Calculated density of states near the Fermi level and maximum atomic spin moment for point defects in crystals that contain aluminium

Here are 7 point defects in crystals that contain aluminium. The density of states near the Fermi level and maximum atomic spin moment in each row come from optB88-vdW calculations run in SIESTA. The geometries come from an earlier relaxation with PBEsol, not from the method used for the values.

```
crystal    crystal structure                      defect  DOS within 0.4 eV of the Fermi level (states/eV per atom)  max. spin moment of an atom (μB)
Al2CoCu               P4/mmm  Cd-doped, cell of 32 atoms                                                      0.453                              0.00
Ti4Nb3Al9             P4/mmm  Mn-doped, cell of 32 atoms                                                      0.616                              2.57
Al4SbP3                  R3m  Fe-doped, cell of 32 atoms                                                      0.163                              3.09
Al2CoNi                 P2/m  Pd-doped, cell of 32 atoms                                                      0.731                              0.54
Al2CuO4               spinel  Ag-doped, cell of 28 atoms                                                      0.590                              0.54
AlCo               CsCl type  Mo-doped, cell of 32 atoms                                                      0.668                              0.12
Al4Co3Ir              P4/mmm                    16.7% Mn                                                      0.519                              0.51
```

Knowing the density of states near the Fermi level of a crystal in this table tells us little about its maximum atomic spin moment. Split the table: 4 crystals contain cobalt. Their mean maximum atomic spin moment is 0.29 μB, against 2.07 μB for the rest. The maximum atomic spin moment ranges from 0.00 μB for Cd-doped Al2CoCu up to 3.09 μB for Fe-doped Al4SbP3.